# Data set: elastic constant C11, transverse speed of sound, net spin moment per atom and Young's modulus of crystals of three elements

Here we report the elastic constant C11, transverse speed of sound, net spin moment per atom and Young's modulus for 6 crystals of three elements, all calculated with PBEsol using VASP.

```
crystal,C11 (GPa),transverse speed of sound (km/s),net moment per atom (μB),Young's modulus (GPa)
TiFeSb (half-Heusler),229.0,2.569,0.317,130.80
Fe2SbTe (P-6m2),192.4,2.820,0.571,178.29
TiCo2Sn (Heusler),263.8,3.091,0.496,217.56
VNiSi (half-Heusler),268.9,3.728,0.291,209.10
MgNi3O4 (Pm-3m),330.0,3.922,0.000,248.53
NiP2O6 (P-31m),525.6,5.204,0.222,319.36
```

The elastic constant C11 and the transverse speed of sound tend to rise together: a higher elastic constant C11 usually comes with a higher transverse speed of sound. The tendency does not hold for TiFeSb and Fe2SbTe. Although TiFeSb has a higher elastic constant C11 (229.0 GPa, against 192.4 GPa for Fe2SbTe), its transverse speed of sound of 2.569 km/s is lower than the 2.820 km/s of Fe2SbTe. At 5.204 km/s, the transverse speed of sound of NiP2O6 is the highest in the table. TiFeSb sits at the other end with 2.569 km/s. The mean transverse speed of sound is 4.285 km/s among the 3 crystals that contain nickel and 2.827 km/s among the others.